The table below lists the density of states near the Fermi level and distance to the site's neighbours of 10 point defects in crystals that contain aluminium, calculated with PBEsol in VASP.

```json
[
  {"crystal": "Al3InNi4", "crystal structure": "Im-3m", "defect": "Ga-doped, cell of 32 atoms", "DOS within 0.4 eV of the Fermi level (states/eV per atom)": 0.456, "mean distance to neighbours (Å)": 2.45},
  {"crystal": "TiTaAl2Ru2", "crystal structure": "Pmm2", "defect": "25% Co", "DOS within 0.4 eV of the Fermi level (states/eV per atom)": 0.590, "mean distance to neighbours (Å)": 2.57},
  {"crystal": "AlCo", "crystal structure": "P2_13", "defect": "6.25% Si", "DOS within 0.4 eV of the Fermi level (states/eV per atom)": 0.882, "mean distance to neighbours (Å)": 2.58},
  {"crystal": "Al5Co2", "crystal structure": "P6_3/mmc", "defect": "Sn-doped, cell of 28 atoms", "DOS within 0.4 eV of the Fermi level (states/eV per atom)": 0.300, "mean distance to neighbours (Å)": 2.65},
  {"crystal": "Al4CoNi3", "crystal structure": "P4/mmm", "defect": "16.7% Pt, +1.5% biaxial strain in the (001) plane", "DOS within 0.4 eV of the Fermi level (states/eV per atom)": 0.547, "mean distance to neighbours (Å)": 2.70},
  {"crystal": "Hf3Nb2Al3", "crystal structure": "P6_3/mcm", "defect": "Zr-doped, cell of 32 atoms", "DOS within 0.4 eV of the Fermi level (states/eV per atom)": 0.754, "mean distance to neighbours (Å)": 2.79},
  {"crystal": "AlBSb2", "crystal structure": "R3m", "defect": "Pb-doped, cell of 28 atoms", "DOS within 0.4 eV of the Fermi level (states/eV per atom)": 0.195, "mean distance to neighbours (Å)": 2.82},
  {"crystal": "Al2Cu", "crystal structure": "P-3m1", "defect": "Sn-doped, cell of 27 atoms", "DOS within 0.4 eV of the Fermi level (states/eV per atom)": 0.263, "mean distance to neighbours (Å)": 2.88},
  {"crystal": "TaNbAl6", "crystal structure": "C2/m", "defect": "Sn-doped, cell of 24 atoms", "DOS within 0.4 eV of the Fermi level (states/eV per atom)": 0.205, "mean distance to neighbours (Å)": 2.88},
  {"crystal": "Li3Al2", "crystal structure": "R-3m", "defect": "25% Zn", "DOS within 0.4 eV of the Fermi level (states/eV per atom)": 0.243, "mean distance to neighbours (Å)": 2.89}
]
```

At the top of the density of states near the Fermi level range sits AlCo with 6.25% Si with 0.882 states/eV per atom. At the bottom is Pb-doped AlBSb2 with 0.195 states/eV per atom. By and large, density of states near the Fermi level decreases as distance to the site's neighbours increases across these crystals. One exception: Zr-doped Hf3Nb2Al3 has the larger distance to the site's neighbours (2.79 Å against 2.45 Å for Ga-doped Al3InNi4), yet its density of states near the Fermi level (0.754 states/eV per atom) is higher than that of Ga-doped Al3InNi4 (0.456 states/eV per atom). Close in distance to the site's neighbours (2.57 Å vs. 2.58 Å), TiTaAl2Ru2 with 25% Co and AlCo with 6.25% Si still differ clearly in density of states near the Fermi level: 0.590 states/eV per atom against 0.882 states/eV per atom.